Density and mean nearest-neighbour distance of crystals of space group P4mm

The table lists density and mean nearest-neighbour distance for 8 crystals of space group P4mm, calculated with SevenNet-0 in SevenNet. Mean atomic mass is listed for reference. It is determined by the formula and not by the calculations.

```
crystal,mean atomic mass (u),density (g/cm³),mean nearest-neighbour distance (Å)
LiTaO3,47.2,6.19,1.965
YbWSnO6,63.5,7.59,2.006
Ba2SrTi3O9,43.3,5.46,2.082
BaTiO3,46.6,5.70,2.092
Sr2ZrTiO6,41.0,4.97,2.120
BaSrTiRuO6,47.0,6.09,2.142
TiAlCoCu,49.3,6.24,2.518
TaVSi2As2,73.0,7.84,2.571
```

No clear relation between density and mean nearest-neighbour distance is seen in this table. Of all entries, TaVSi2As2 has the largest mean nearest-neighbour distance, 2.571 Å, and LiTaO3 the smallest, 1.965 Å.